Crystals of space group I-42m that contain sulfur: lattice parameter a and minimum optical phonon frequency

The table below lists the lattice parameter a and minimum optical phonon frequency of 7 crystals of space group I-42m that contain sulfur, all calculated with r2SCAN in GPAW.

```
crystal    a (Å)  min. optical phonon at Γ (cm⁻¹)
KNa2PS4    7.039                             70.3
KAg2PS4    6.644                             34.9
CdAu2SiS4  5.603                            -48.4
K2CdSiS4   5.561                             47.1
CdAg2SiS4  5.548                             35.6
Cu2HgGeS4  5.526                             43.2
Na2CdSiS4  5.514                             62.6
```

Looking down the lattice parameter a column, the largest value belongs to KNa2PS4 (7.039 Å) and the smallest to Na2CdSiS4 (5.514 Å). The minimum optical phonon frequency does not follow the lattice parameter a in any clear way for these crystals.

When you meet a negative number among the phonon frequencies in the table, read it as an imaginary frequency. The structure in this form is then not stable. These results do not settle whether each crystal can be made, and a few of them exist only on paper.